Calculated lattice parameter a and band gap for crystals of space group R-3m that contain indium

We calculated the lattice parameter a and band gap of 8 crystals of space group R-3m that contain indium with LDA in GPAW 26.7.0, and the table collects the results. The mean atomic mass needs no calculation beyond the formula itself.

```
crystal     a (Å)  band gap (eV)  mean atomic mass (u)
In          3.600          0.000                114.82
La2GaInAg4  4.920          0.000                111.73
InAgS2      3.728          0.000                 71.70
InAgO2      3.240          0.377                 63.67
GaInN2      3.112          0.516                 53.14
InCuO2      3.264          0.565                 52.59
KInO2       3.291          0.630                 46.48
NaInO2      3.204          2.171                 42.45
```

The largest lattice parameter a belongs to La2GaInAg4, at 4.920 Å. The smallest belongs to GaInN2, at 3.112 Å. The band gap and the lattice parameter a tend to move in opposite directions: a larger band gap usually means a smaller lattice parameter a. The tendency does not hold for KInO2 and InAgO2. Although KInO2 has the larger band gap, 0.630 eV compared with 0.377 eV, its lattice parameter a of 3.291 Å is larger than the 3.240 Å of InAgO2. A mean lattice parameter a of 3.963 Å holds for the 3 crystals that contain silver, against 3.294 Å for the rest.